The values of substitution energy, distance to the site's neighbours and change in volume per atom shown here for 12 gallium-doped crystals that contain sulfur come from PBEsol calculations carried out in the unnamed code.

```
crystal    crystal structure                      defect  substitution energy (eV)  mean distance to neighbours (Å)  change in volume (%)
CuSbS2                  Pnma  Ga-doped, cell of 32 atoms                     −0.38                            2.213                 0.104
MgCu2SiS4             Pmn2_1  Ga-doped, cell of 32 atoms                      0.49                            2.267                 1.065
ZnCu2GeS4              I-42m  Ga-doped, cell of 40 atoms                     −0.74                            2.285                −0.004
Ag2GeS3               Cmc2_1  Ga-doped, cell of 36 atoms                     −0.45                            2.292                −0.394
Co2CuS4               spinel  Ga-doped, cell of 28 atoms                     −0.56                            2.294                 1.766
Cu2ZnSnS4                I-4  Ga-doped, cell of 40 atoms                      0.82                            2.313                 2.298
HgS              zinc blende  Ga-doped, cell of 54 atoms                     −0.91                            2.333                −0.367
Ni3S4                  Fd-3m  Ga-doped, cell of 28 atoms                      0.00                            2.375                 2.030
CdS                 wurtzite  Ga-doped, cell of 36 atoms                      0.74                            2.376                −0.283
Cu2GeSe2S               Imm2  Ga-doped, cell of 30 atoms                     −0.94                            2.387                −0.432
ZnS                   P6_3mc  Ga-doped, cell of 32 atoms                      1.62                            2.421                 1.443
CoSbS                 Pmn2_1  Ga-doped, cell of 24 atoms                      1.45                            2.558                 3.853
```

Crystals with a higher substitution energy mostly show a larger change in volume per atom as well, with some exceptions. This does not hold for Ga-doped CdS and Ga-doped Co2CuS4. The substitution energy of Ga-doped CdS is higher (0.74 eV against −0.56 eV), but its change in volume per atom of −0.283 % is smaller than the 1.766 % of Ga-doped Co2CuS4.

Of the crystals in the table, 3 contain germanium. Their mean substitution energy is −0.71 eV, while that of the others is 0.36 eV. Ga-doped ZnS has the highest substitution energy in the table, at 1.62 eV, while Ga-doped Cu2GeSe2S has the lowest substitution energy, at −0.94 eV. Defect energies here are for neutral defects, with atoms exchanged with the pure elements.